### Table of computed change in volume per atom and distance to the site's neighbours for point defects in crystals that contain chlorine

The table below lists the change in volume per atom and distance to the site's neighbours of 11 point defects in crystals that contain chlorine. All values were calculated with MACE-MPA-0 in MACE.

| crystal | crystal structure | defect | change in volume (%) | mean distance to neighbours (Å) |
|---|---|---|---|---|
| LaClO | P4/nmm | S-doped, cell of 48 atoms | -0.295 | 3.5146 |
| SrCl2 | fluorite | 6.25% Se | 1.273 | 3.0644 |
| KCl | CsCl type | O-doped, cell of 32 atoms | -0.857 | 3.1309 |
| CoCl2 | I-42d | Ga-doped, cell of 30 atoms | -0.064 | 2.2264 |
| Li4NCl | C2/m | Pb-doped, −1.5% biaxial strain in the (10-10) plane, cell of 24 atoms | 33.854 | 2.7466 |
| InAgAsCl | P3m1 | 25% Zn | -2.525 | 2.4530 |
| BaCl2 | fluorite | 25% K | 1.076 | 3.2850 |
| CuCl | zinc blende | Se-doped, cell of 32 atoms | 0.730 | 2.3222 |
| Sc2BiClO4 | P4/mmm | 25% P | 0.636 | 2.7453 |
| Na2HCl | C2/m | Se-doped, +0.5% biaxial strain in the (10-10) plane, cell of 36 atoms | 3.869 | 2.7589 |
| Sr2CN2Cl2 | C2/m | 12.5% S | 3.323 | 1.6162 |

Among the crystals in the table, Pb-doped Li4NCl has the largest change in volume per atom, at 33.854 %, and InAgAsCl with 25% Zn has the smallest change in volume per atom, at -2.525 %. Within this table, the distance to the site's neighbours and the change in volume per atom show no clear relation to each other. With distances to the site's neighbours of 2.7466 Å and 2.7453 Å, Pb-doped Li4NCl and Sc2BiClO4 with 25% P are nearly alike in this respect. Their changes in volume per atom, however, are 33.854 % and 0.636 % respectively.